### Overview of densities of states near the Fermi level in crystals that contain mercury

For 7 crystals that contain mercury, the table gives the densities of states near the Fermi level calculated with RPBE in GPAW. All calculations start from structures relaxed with PBE. The mean atomic mass is not a calculated result but follows from the formula.

| crystal | DOS within 0.2 eV of the Fermi level (states/eV per atom) | mean atomic mass (u) |
|---|---|---|
| Hg2BiCl (R3m) | 0.20 | 161.4 |
| CsHg4As3 (P4/mmm) | 0.31 | 145.0 |
| AuHg2PtGe2 (R-3m) | 0.42 | 156.4 |
| MgHg2N2 (P-3m1) | 0.45 | 90.7 |
| Hg4Te2SeS (P4/mmm) | 0.55 | 146.1 |
| Mn2CdHg (Heusler) | 0.55 | 105.7 |
| MgHg2N2 (I4/mcm) | 0.76 | 90.7 |

Density of states near the Fermi level ranges from 0.20 states/eV per atom for Hg2BiCl to 0.76 states/eV per atom for MgHg2N2 (I4/mcm). As a rule, a higher density of states near the Fermi level goes with a lower mean atomic mass in this table, though not in every case. Hg4Te2SeS and MgHg2N2 (P-3m1) go against this tendency. The density of states near the Fermi level of Hg4Te2SeS is higher (0.55 states/eV per atom against 0.45 states/eV per atom), but its mean atomic mass is higher (146.1 u against 90.7 u).